Results for films that contain iron: mean nearest-neighbour distance and surface energy

This entry records the mean nearest-neighbour distance and surface energy of 13 films that contain iron. The values came from MEAM calculations run in LAMMPS.

| crystal | crystal structure | film | mean nearest-neighbour distance (Å) | surface energy (J/m²) |
|---|---|---|---|---|
| Fe3Co(010) | Cmmm | 4.0 Å | 2.398 | 2.29 |
| FePt(110) | P4/mmm | 11.4 Å | 2.610 | 2.76 |
| Fe2Ni(001) | I4/mmm | 22.2 Å | 2.520 | 2.47 |
| FeCo4(001) | Immm | 18.9 Å | 2.450 | 2.06 |
| Fe2Co3(001) | I4/mmm | 7.1 Å | 2.445 | 2.74 |
| FeCo(010) | Cmme | 5.9 Å | 2.415 | 2.24 |
| MnFeCo2(010) | Imm2 | 6.0 Å | 2.411 | 2.05 |
| MnFe6(100) | C2/m | 8.9 Å | 2.458 | 2.45 |
| AlFe(110) | CsCl type | 10.2 Å | 2.490 | 1.67 |
| FeNi3(111) | Cu3Au type | 8.1 Å | 2.481 | 1.92 |
| Fe3Pt(111) | Cu3Au type | 6.4 Å | 2.579 | 2.32 |
| AlFe3(110) | Fm-3m | 4.1 Å | 2.495 | 2.08 |
| FeCo3(111) | Cu3Au type | 8.0 Å | 2.455 | 2.12 |

No clear tendency linked the mean nearest-neighbour distance to the surface energy among these crystals. The largest mean nearest-neighbour distance in the table was found for FePt(110), at 2.610 Å. The smallest mean nearest-neighbour distance was that of Fe3Co(010), at 2.398 Å.